## Table of change in volume per atom, distance to the site's neighbours and substitution energy: carbon-doped crystals

The change in volume per atom, distance to the site's neighbours and substitution energy below were calculated for 9 carbon-doped crystals with r2SCAN+rVV10, using the unnamed plane-wave code.

```
crystal     crystal structure                     defect  change in volume (%)  mean distance to neighbours (Å)  substitution energy (eV)
Cu2ZnSnSe4              I-42m  C-doped, cell of 32 atoms                  −3.4                           1.9741                     3.954
InSe                 P6_3/mmc  C-doped, cell of 32 atoms                  −2.8                           2.1464                     5.488
Ge2Sb2Te5               P-3m1  C-doped, cell of 36 atoms                  −2.1                           2.2935                     4.316
ZrS2                CdI2 type  C-doped, cell of 27 atoms                  −1.4                           2.2035                     5.927
SnO                    P4/nmm  C-doped, cell of 32 atoms                  −1.1                           2.1631                     6.180
BaLiP                   P-62m  C-doped, cell of 27 atoms                  −0.9                           3.0671                     5.207
Al4GaInN6                  Cm  C-doped, cell of 48 atoms                   0.7                           1.9979                     4.790
Si5GeN8                    Pm  C-doped, cell of 42 atoms                   0.9                           1.8222                     3.549
Si3N4                  P6_3/m  C-doped, cell of 42 atoms                   1.0                           1.8080                     3.658
```

A higher substitution energy tends to go with a larger distance to the site's neighbours. C-doped InSe and C-doped Ge2Sb2Te5 break the pattern. The substitution energy of C-doped InSe is higher (5.488 eV against 4.316 eV), but its distance to the site's neighbours is smaller (2.1464 Å against 2.2935 Å). Mean distance to the site's neighbours: 1.8760 Å for the 3 crystals that contain nitrogen, 2.3079 Å for the rest. The distance to the site's neighbours is largest for C-doped BaLiP, at 3.0671 Å, and smallest for C-doped Si3N4, at 1.8080 Å. All defects are neutral, with energies referring to atoms exchanged with the pure elements.